The table lists the mean nearest-neighbour distance and net spin moment per atom of 9 crystals of two elements, calculated with r2SCAN in VASP.

| crystal | structure | mean nearest-neighbour distance (Å) | net moment per atom (μB) |
|---|---|---|---|
| Mn3Si | Fm-3m | 2.4128 | 0.750 |
| V3Ge | P6_3/mmc | 2.5935 | 0.265 |
| ErZn | CsCl type | 3.0484 | 1.443 |
| CoRu | CsCl type | 2.5766 | 2.059 |
| CoSi | Pmmn | 2.3316 | 0.307 |
| Fe13Co3 | P4/mmm | 2.4559 | 2.490 |
| CrGe | P6_3/mmc | 2.4223 | 1.154 |
| Gd2O3 | P-4m2 | 2.3024 | 2.800 |
| HoP | rock salt | 2.8207 | 1.994 |

The mean nearest-neighbour distance and the net spin moment per atom show no systematic relation here. Gd2O3 has the largest net spin moment per atom of all entries, 2.800 μB, while V3Ge has the smallest net spin moment per atom, 0.265 μB. For V3Ge and CoRu, the mean nearest-neighbour distance differs only slightly (2.5935 Å against 2.5766 Å), whereas the net spin moment per atom differs considerably (0.265 μB against 2.059 μB).